**Titanium-doped crystals: maximum gap near the Fermi level, substitution energy and change in volume per atom**

The following maximum gap near the Fermi level, substitution energy and change in volume per atom of 10 titanium-doped crystals come from calculations I ran in VASP with PBE.

```
crystal	crystal structure	defect	max. gap near the Fermi level (eV)	substitution energy (eV)	change in volume (%)
Al2GaN3	Cm	Ti-doped, cell of 36 atoms	3.274	-0.4	0.8
NbFeSb	half-Heusler	Ti-doped, cell of 24 atoms	0.487	-0.1	-0.2
Sb2O5	C2/c	Ti-doped, cell of 28 atoms	0.973	-3.8	-0.4
MgTa2O6	P4_2/mnm	Ti-doped, cell of 36 atoms	2.700	1.9	-0.6
Sc2Si2O7	C2/m	Ti-doped, cell of 33 atoms	3.350	2.3	-0.8
SnO2	Cmmm	Ti-doped, −2.4% biaxial strain in the (110) plane, cell of 24 atoms	1.554	-4.2	-0.9
LuTaO4	P2/c	Ti-doped, cell of 24 atoms	3.765	2.4	-1.1
Ba2ZrSnO6	Fm-3m	Ti-doped, cell of 40 atoms	2.924	-4.2	-1.3
Sc2GaN3	C2/m	Ti-doped, cell of 24 atoms	0.699	0.7	-1.4
Sc2AlN3	Immm	Ti-doped, cell of 30 atoms	0.388	0.3	-1.6
```

Ti-doped Al2GaN3 has the largest change in volume per atom in the table, at 0.8 %, and Ti-doped Sc2AlN3 the smallest, at -1.6 %. In this set, knowing the change in volume per atom of a crystal tells little about its maximum gap near the Fermi level.

All defects here are neutral. Their energies refer to atoms exchanged with the pure elements.